For 12 crystals of two elements we compute the densities of states near the Fermi level with PBE in Elk. The table gives the values. Before these calculations, we relax the crystal structures with LDA. We compute the mean atomic mass from the formula rather than from the simulations.

```
crystal	structure	DOS within 0.2 eV of the Fermi level (states/eV per atom)	mean atomic mass (u)
TlAg	P4/mmm	0.35	156.12
LaIn3	Cu3Au type	0.53	120.84
CdTe	rock salt	0.41	120.00
HfP	NiAs type	0.49	104.73
AgMo3	P2/m	0.72	98.93
TaC	P-62m	0.60	96.48
CaPd5	P6/mmm	0.84	95.36
HfC	rock salt	0.14	95.25
ZrSi	rock salt	0.24	59.65
NbN	WC type	0.12	53.46
Fe2B	I4/mcm	0.93	40.83
TiSi	Pnma	0.28	37.98
```

Comparing the density of states near the Fermi level with the mean atomic mass, we see no consistent pattern. Fe2B has the highest density of states near the Fermi level in the table (0.93 states/eV per atom), and NbN has the lowest density of states near the Fermi level (0.12 states/eV per atom).